For 8 films with (110) faces that contain arsenic we tabulate the ionisation energy, band gap and electron affinity. These are computed results, obtained with LDA using GPAW 26.7.0. The geometries used here come from an earlier relaxation with PBE.

| crystal | crystal structure | film | ionisation energy (eV) | band gap (eV) | electron affinity (eV) |
|---|---|---|---|---|---|
| Ga5Sb2As3(110) | – | 10 Å, Sb at the surface | 4.7 | 0.28 | 4.4 |
| In5Sb2As3(110) | – | 11 Å, Sb at the surface | 4.6 | 0.29 | 4.3 |
| Al3SbAs2(110) | – | 12 Å, Sb at the surface | 5.0 | 0.49 | 4.5 |
| InAs(110) | zinc blende | 8.7 Å | 5.1 | 0.67 | 4.4 |
| GaAs(110) | – | 10 Å, As at the surface | 5.2 | 0.79 | 4.4 |
| Ga5As3P2(110) | – | 10 Å, P at the surface | 5.3 | 0.79 | 4.5 |
| AlAs(110) | zinc blende | 18.2 Å | 5.5 | 0.92 | 4.6 |
| Al3As2P(110) | – | 12 Å, P at the surface | 5.6 | 0.99 | 4.6 |

Of the crystals listed, Al3As2P(110) has the largest band gap (0.99 eV) and Ga5Sb2As3(110) the smallest (0.28 eV). There is a tendency, rather than a strict rule, for a larger band gap to accompany a higher ionisation energy. One case running against this is In5Sb2As3(110), whose band gap (0.29 eV) exceeds that of Ga5Sb2As3(110) (0.28 eV) while its ionisation energy (4.6 eV) is lower than that of Ga5Sb2As3(110) (4.7 eV). Of the crystals in the table, 3 contain antimony. Their band gap averages 0.35 eV, against 0.83 eV for the others.